### A table of mean nearest-neighbour distance and surface energy for films with (110) faces

This table shows the mean nearest-neighbour distance and surface energy of 12 films with (110) faces. None of the values is measured: all were calculated in SevenNet 0.13.0 with SevenNet-l3i5.

```
crystal        crystal structure    film  mean nearest-neighbour distance (Å)  surface energy (J/m²)
CsNaAu2(110)              P4/mmm   8.3 Å                                 3.18                  0.154
LiCl(110)              rock salt  12.6 Å                                 2.47                  0.303
TiO2(110)               P4_2/mnm  13.0 Å                                 1.88                  0.353
Al2Au(110)          antifluorite  10.7 Å                                 2.60                  0.998
BAs(110)             zinc blende  21.9 Å                                 2.07                  1.014
Zr4TaC5(110)              I4/mmm   4.6 Å                                 2.22                  1.593
Al4GaCo5(110)             P4/mmm   6.0 Å                                 2.43                  1.744
WP(110)                   I4_1md   5.7 Å                                 2.36                  1.853
ZrRu(110)              CsCl type  11.4 Å                                 2.78                  1.859
HfTiSi4(110)                F222   6.3 Å                                 2.51                  2.054
TiMoN(110)                  Imma   5.9 Å                                 2.00                  2.161
TaW3(110)                  Fm-3m   9.0 Å                                 2.71                  3.084
```

For these crystals the mean nearest-neighbour distance does not follow the surface energy in any clear way. Al2Au(110) and BAs(110) have nearly the same surface energy (0.998 J/m² and 1.014 J/m²), but clearly different mean nearest-neighbour distances: 2.60 Å and 2.07 Å.